# The mean nearest-neighbour distance, density and formation energy of crystals that contain nickel

For 14 crystals that contain nickel, the mean nearest-neighbour distance, density and formation energy were calculated with LDA in CP2K, and the results are collected in the following table.

```
crystal     structure  mean nearest-neighbour distance (Å)  density (g/cm³)  formation energy (eV/atom)
AlNi        CsCl type                                 2.44            6.324                     -0.6961
CsYNi4As4        C2/m                                 2.44            6.589                     -0.5102
NiHS2            Cmcm                                 1.91            3.833                     -0.4046
Al3Ni2Ag         P2/m                                 2.43            6.609                     -0.3906
Ni3Sn        P6_3/mmc                                 2.50           10.153                     -0.1454
ZnNiCu2        P4/mmm                                 2.48            9.377                     -0.1416
MgNi3C          Pm-3m                                 2.02            6.756                     -0.1215
Ni2HN           P-4m2                                 1.71            7.061                     -0.0728
In2Ni3Cu3        Pmm2                                 2.51            9.775                     -0.0671
ZnNiAs2Te2     Pmn2_1                                 2.37            6.092                     -0.0166
CoNiMo2          Pmmm                                 2.58           10.406                      0.0094
NiCu4AgSn2         Pm                                 2.57            9.753                      0.0431
NiAg2Sn            Pm                                 2.67           10.251                      0.0706
Ni6BC2          P-62m                                 1.97            8.651                      0.0970
```

A tendency is seen for the density to increase with the mean nearest-neighbour distance: crystals with a larger mean nearest-neighbour distance mostly show a higher density. An exception is provided by AlNi and Ni6BC2. The mean nearest-neighbour distance is larger for AlNi, at 2.44 Å compared with 1.97 Å, yet the density of AlNi is lower, at 6.324 g/cm³ compared with 8.651 g/cm³. The mean nearest-neighbour distance ranges from 1.71 Å for Ni2HN to 2.67 Å for NiAg2Sn.